Crystals that contain arsenic and their computed band gaps

Calculations with HSE06@PBE in GPAW supply the band gaps of 9 crystals that contain arsenic, and the table collects the results. The structures used here were not relaxed with the same method but had been relaxed beforehand with PBEsol. The mean atomic mass requires no calculation of the crystal at all, since it follows from the formula.

```
crystal,structure,band gap (eV),mean atomic mass (u)
Al4As3P,I-42m,2.0,45.46
GaInAsP,Pmm2,1.0,72.61
Al4Ga4As5P3,Pm,1.9,53.40
Ca2AsBr,R-3m,2.2,58.75
MgAs2O6,P4_2/mnm,2.4,30.02
Ca2ZnAs2,I4/mmm,0.8,59.08
Al2SbAs,C222,1.7,62.66
Ca6As3Br2Cl,P31m,2.4,55.04
Ga5InAs6,R3,0.9,76.08
```

The 3 crystals that contain gallium have a mean band gap of 1.3 eV, compared with 1.9 eV for the remaining ones. On the whole, the band gap and the mean atomic mass move in opposite directions: where the band gap is larger, the mean atomic mass is mostly lower, with some exceptions. GaInAsP and Ca2ZnAs2 run against this tendency. GaInAsP has the larger band gap (1.0 eV against 0.8 eV), while its mean atomic mass of 72.61 u is higher than the 59.08 u of Ca2ZnAs2. A further exception is Ca2AsBr: its band gap of 2.2 eV is larger than the 1.9 eV of Al4Ga4As5P3, yet its mean atomic mass, 58.75 u, is higher than that of Al4Ga4As5P3, 53.40 u.